Below are minimum direct gaps of 8 crystals that contain oxygen. We calculated them with GPAW at the LDA level. The mean atomic mass follows directly from each formula.

| crystal | minimum direct gap (eV) | mean atomic mass (u) |
|---|---|---|
| InHO2 (Pnnm) | 2.12 | 37 |
| BaSn2PbO6 (P4/mmm) | 2.07 | 68 |
| HfPbO3 (cubic perovskite) | 2.36 | 87 |
| ScTaO4 (P2/c) | 4.09 | 48 |
| YAlO3 (R-3) | 4.76 | 33 |
| In2TeO (Ama2) | 0.26 | 93 |
| SiGeO4 (F-43m) | 4.15 | 27 |
| AlPO4 (I-4) | 5.71 | 20 |

Where the mean atomic mass is higher, the minimum direct gap is usually smaller. HfPbO3 breaks the pattern when set beside InHO2. Its mean atomic mass is higher (87 u against 37 u). Its minimum direct gap, however, is larger (2.36 eV against 2.12 eV). The largest minimum direct gap in the table belongs to AlPO4, at 5.71 eV. The smallest belongs to In2TeO, at 0.26 eV.